Calculated minimum direct gap, ionisation energy and electron affinity of films that contain germanium

We report the minimum direct gap, ionisation energy and electron affinity of 15 films that contain germanium, calculated at the LDA level with GPAW. Structural relaxation was done separately, with PBEsol.

| crystal | crystal structure | film | minimum direct gap (eV) | ionisation energy (eV) | electron affinity (eV) |
|---|---|---|---|---|---|
| GeSnTe2(010) | Cm | 4.3 Å | 0.73 | 4.520 | 3.95 |
| GeSn(10-10) | wurtzite | 11.2 Å, H-capped | 0.33 | 4.507 | 4.18 |
| Si3GeSn2(100) | I-4m2 | 4.1 Å, H-capped | 1.38 | 4.883 | 3.50 |
| BeGeAsP(11-20) | R3m | 3.8 Å | 1.39 | 5.639 | 4.50 |
| SiGe(110) | zinc blende | 3.9 Å, H-capped | 2.18 | 5.005 | 2.82 |
| Cd3Ge5Pb2N10(11-20) | – | 8 Å, Pb at the surface | 0.52 | 4.951 | 4.45 |
| CdGeAsP(11-20) | R3m | 4.1 Å | 1.12 | 5.566 | 4.47 |
| MgGeN2(11-20) | P3m1 | 9.6 Å | 0.84 | 5.120 | 4.28 |
| GeS(11-20) | R3m | 5.6 Å | 0.88 | 4.932 | 4.18 |
| Ge2N2O(010) | Cmc2_1 | 8.7 Å | 1.82 | 6.746 | 4.92 |
| GeSnO4(010) | Cmmm | 13.1 Å | 0.97 | 7.761 | 6.84 |
| TiGeO4(010) | Cmmm | 12.9 Å | 1.27 | 8.081 | 6.81 |
| Ge3Sn(11-20) | P3m1 | 8.3 Å, H-capped | 1.17 | 4.625 | 3.50 |
| Ge2SnTe2Se(010) | Cm | 4.2 Å | 0.70 | 4.608 | 4.04 |
| GeTe(100) | – | 12 Å, Ge at the surface | 0.55 | 4.479 | 3.99 |

In this set, the electron affinity spans 2.82 eV (SiGe(110)) to 6.84 eV (GeSnO4(010)). Crystals with a higher ionisation energy tend to have a larger electron affinity as well. An exception appears for SiGe(110) and GeSn(10-10), where SiGe(110) has the higher ionisation energy (5.005 eV against 4.507 eV) but a smaller electron affinity (2.82 eV against 4.18 eV). With almost equal ionisation energies of 5.005 eV and 4.951 eV, SiGe(110) and Cd3Ge5Pb2N10(11-20) still differ clearly in electron affinity: 2.82 eV against 4.45 eV. The mean electron affinity comes to 6.19 eV across the 3 crystals that contain oxygen, and to 3.99 eV across the others.